## Calculated volume per atom, bulk modulus and maximum zone-centre phonon frequency without LO shift for crystals of four elements

For 6 crystals of four elements, the volume per atom, bulk modulus and maximum zone-centre phonon frequency without LO shift were calculated with PBE in VASP 6.6.1 and are given in the table.

| crystal | volume per atom (Å³) | bulk modulus (GPa) | max. phonon at Γ, no LO shift (cm⁻¹) |
|---|---|---|---|
| Ga4InSb2As3 (Imm2) | 27.37 | 50.51 | 242.34 |
| Ba2TiSnO6 (Fm-3m) | 13.88 | 148.39 | 714.69 |
| Al3Ga2Sb2As3 (Cm) | 26.17 | 55.89 | 340.47 |
| GaIn3Sb2As2 (P-4m2) | 31.41 | 44.07 | 206.29 |
| ZnAg2SiSe4 (I-4) | 24.88 | 51.38 | 372.29 |
| K2NbBiO6 (Fm-3m) | 14.03 | 131.40 | 761.99 |

Where the bulk modulus is higher, the volume per atom is usually smaller. This does not hold for Al3Ga2Sb2As3 and ZnAg2SiSe4. The bulk modulus of Al3Ga2Sb2As3 is higher, 55.89 GPa against 51.38 GPa, while its volume per atom is larger, 26.17 Å³ against 24.88 Å³. The mean volume per atom is 28.32 Å³ for the 3 crystals that contain gallium and 17.60 Å³ for all others in the table.

PBE usually gives slightly larger volumes than are measured, which leads to densities that are slightly too low.